The entries in the table are the maximum zone-centre phonon frequency without LO shift, minimum optical phonon frequency, volume per atom and density of states near the Fermi level of 12 crystals that contain zinc, computed with PBEsol in VASP 6.6.1.

| crystal | max. phonon at Γ, no LO shift (cm⁻¹) | min. optical phonon at Γ (cm⁻¹) | volume per atom (Å³) | DOS within 0.2 eV of the Fermi level (states/eV per atom) |
|---|---|---|---|---|
| Zn2Ni6C (Fm-3m) | 706.60 | 127 | 10.4 | 0.2 |
| Li2ZnIr (F-43m) | 435.52 | 168 | 13.0 | 0.3 |
| ZnAlIn (P4mm) | 271.93 | 35 | 19.8 | 0.4 |
| ZnAl3 (Cu3Au type) | 304.40 | 131 | 15.8 | 0.4 |
| ZnNiSn2 (P-3m1) | 234.81 | 120 | 18.7 | 0.4 |
| ZnNi2Ge (Heusler) | 220.28 | 149 | 11.7 | 0.5 |
| Mn2ZnNi (P4/mmm) | 251.28 | 170 | 12.3 | 0.7 |
| Hf2Zn (I4/mmm) | 168.28 | 122 | 19.0 | 0.7 |
| LaZn3 (Cu3Au type) | 155.22 | -39 | 21.0 | 0.9 |
| Zr3Zn (Pmm2) | 182.42 | 23 | 20.2 | 1.0 |
| Hf2ZnPd (Heusler) | 160.29 | 79 | 17.6 | 1.2 |
| Zn2RhRu (Heusler) | 240.23 | 143 | 13.2 | 1.3 |

As a rule, though not always, a crystal with a higher density of states near the Fermi level has a lower maximum zone-centre phonon frequency without LO shift. Zn2RhRu and Hf2Zn show that the rule can fail. The density of states near the Fermi level is higher for Zn2RhRu (1.3 states/eV per atom) than for Hf2Zn (0.7 states/eV per atom), whereas the maximum zone-centre phonon frequency without LO shift is higher for Zn2RhRu (240.23 cm⁻¹) than for Hf2Zn (168.28 cm⁻¹).

The highest density of states near the Fermi level in the table belongs to Zn2RhRu (1.3 states/eV per atom), the lowest to Zn2Ni6C (0.2 states/eV per atom). Taking the 4 crystals that contain nickel as one group and the rest as another, the mean density of states near the Fermi level comes to 0.5 states/eV per atom and 0.8 states/eV per atom.

A negative entry in this table should not be read as a frequency below zero. By convention it marks an imaginary frequency, and an imaginary frequency tells us that the structure is not stable in this form.